I ran PBE calculations in VASP for 7 crystals of space group P6/mmm that contain magnesium, and the table gives their density and volume per atom. Unlike the other columns, the mean atomic mass follows from the formula alone and needs no calculation.

| crystal | density (g/cm³) | mean atomic mass (u) | volume per atom (Å³) |
|---|---|---|---|
| RbMg2 | 2.016 | 44.69 | 36.8 |
| Cs2Mg | 2.394 | 96.71 | 67.1 |
| Mg5Te | 2.585 | 41.52 | 26.7 |
| MgCd2S3 | 3.818 | 57.55 | 25.0 |
| MgCd2O3 | 5.350 | 49.52 | 15.4 |
| MgCd2Te3 | 5.467 | 105.32 | 32.0 |
| MgCd2Se3 | 5.968 | 81.01 | 22.5 |

At the top of the volume per atom range is Cs2Mg with 67.1 Å³, and at the bottom is MgCd2O3 with 15.4 Å³. Where the volume per atom is larger, the density is mostly lower. The tendency does not hold for MgCd2Te3 and MgCd2S3. With 32.0 Å³ against 25.0 Å³, MgCd2Te3 has the larger volume per atom, but its density, 5.467 g/cm³, is higher than that of MgCd2S3, 3.818 g/cm³. I find MgCd2Te3 to be denser than MgCd2S3 although each of its atoms takes up more room. Its heavier atoms account for this: the mean atomic mass is 105.32 u for MgCd2Te3 and 57.55 u for MgCd2S3. I split the table into the 4 crystals that contain cadmium and the others. The mean volume per atom is 23.7 Å³ in the first group and 43.5 Å³ in the second. Along MgCd2O3 15.4 Å³, MgCd2S3 25.0 Å³, MgCd2Se3 22.5 Å³, MgCd2Te3 32.0 Å³, where one element moves down its group, the volume per atom follows no steady trend. I expect the volumes from PBE to be slightly larger than measured, and the densities therefore slightly too low.